**Table of distance to the site's neighbours, maximum gap near the Fermi level and change in volume per atom for point defects in crystals that contain cadmium**

Here are 8 point defects in crystals that contain cadmium. The columns show distance to the site's neighbours, maximum gap near the Fermi level and change in volume per atom. These are calculated values. The method is AM05, and the program is SIESTA.

| crystal | crystal structure | defect | mean distance to neighbours (Å) | max. gap near the Fermi level (eV) | change in volume (%) |
|---|---|---|---|---|---|
| MgZn2CdO4 | Pmm2 | Ga-doped, −3% biaxial strain in the (100) plane, cell of 32 atoms | 1.8859 | 0.929 | -0.63 |
| Sr3CdF8 | Pm-3m | Hg-doped, cell of 48 atoms | 2.4517 | 4.271 | 0.46 |
| ZnCd5Se6 | R3 | Al-doped, cell of 24 atoms | 2.4715 | 0.632 | 0.04 |
| Li2ZnCdP2 | R3m | Al-doped, +2% biaxial strain in the (0001) plane, cell of 24 atoms | 2.4899 | 1.008 | 0.07 |
| CdS | I-4m2 | Hg-doped, +2% biaxial strain in the (001) plane, cell of 32 atoms | 2.5777 | 0.954 | 0.14 |
| ZnCd2Te3 | P3m1 | Li-doped, cell of 24 atoms | 2.7438 | 1.026 | -0.07 |
| CdAs2 | I4_122 | 6.25% Bi | 2.8377 | 0.270 | 1.77 |
| CsCdF3 | R-3m | Ca-doped, +3% biaxial strain in the (111) plane, cell of 40 atoms | 2.9774 | 3.020 | -1.53 |

Ca-doped CsCdF3 has the largest distance to the site's neighbours in the table, at 2.9774 Å. Ga-doped MgZn2CdO4 has the smallest, at 1.8859 Å. Compare the distance to the site's neighbours with the maximum gap near the Fermi level. No clear pattern appears.